A table of band gap and formation energy for crystals that contain oxygen

For this part of the report we calculated the band gap and formation energy of 9 crystals that contain oxygen using PBE in CP2K, and the results are collected in the table.

```
crystal             band gap (eV)  formation energy (eV/atom)
TiCrO4 (Cmmm)               0.000                       -2.44
Sr2NbSnO6 (P4/mmm)          0.000                       -2.41
Li2TiZnO4 (P-6m2)           0.519                       -2.18
LaScO3 (P-6m2)              1.316                       -3.14
LaLuAl2O6 (Pm)              2.111                       -2.99
HfSnPb2O6 (Amm2)            2.247                       -1.94
LaAl2BiO6 (R32)             2.421                       -2.58
YMg2PO6 (Cc)                3.517                       -2.43
Ca2Al7GaO14 (P1)            3.709                       -2.89
```

On average, the band gap is 2.747 eV for the 3 crystals that contain aluminium and 1.266 eV for the rest. For these crystals, the formation energy does not follow the band gap in any obvious way.